**Selenium-doped crystals with their computed distance to the site's neighbours, gap between filled and empty levels and change in volume per atom**

We calculated the distance to the site's neighbours, gap between filled and empty levels and change in volume per atom for 8 selenium-doped crystals using rVV10 in the unnamed code, and the results are gathered in the table.

```
crystal   crystal structure                      defect  mean distance to neighbours (Å)  gap between filled and empty levels (eV)  change in volume (%)
C                      R-3m  Se-doped, cell of 52 atoms                             1.87                                      0.06                   7.7
HfS2              CdI2 type  Se-doped, cell of 27 atoms                             2.70                                      0.96                   0.9
ZrHfTiS6               P3m1  Se-doped, cell of 36 atoms                             2.62                                      0.53                   0.7
WMoS4                    Cm  Se-doped, cell of 36 atoms                             2.57                                      0.87                   0.7
Bi3Te2S               P-3m1  Se-doped, cell of 48 atoms                             2.96                                      0.00                  -0.6
Sb2Te3                 R-3m  Se-doped, cell of 35 atoms                             3.27                                      0.00                  -0.7
Mo2SBr2                Cmcm  Se-doped, cell of 30 atoms                             2.58                                      0.00                  -1.4
TlI                    Cmcm  Se-doped, cell of 24 atoms                             3.31                                      0.00                  -2.3
```

There is a general tendency for a larger change in volume per atom to go with a larger gap between filled and empty levels. Do not expect it to hold for every pair. A case that breaks the pattern is Se-doped C. Its change in volume per atom of 7.7 % is larger than the 0.7 % of Se-doped WMoS4, and yet its gap between filled and empty levels, at 0.06 eV, is smaller than the 0.87 eV of Se-doped WMoS4. Among these crystals, 5 contain sulfur. Their mean gap between filled and empty levels is 0.47 eV, while the rest have a mean gap between filled and empty levels of 0.02 eV.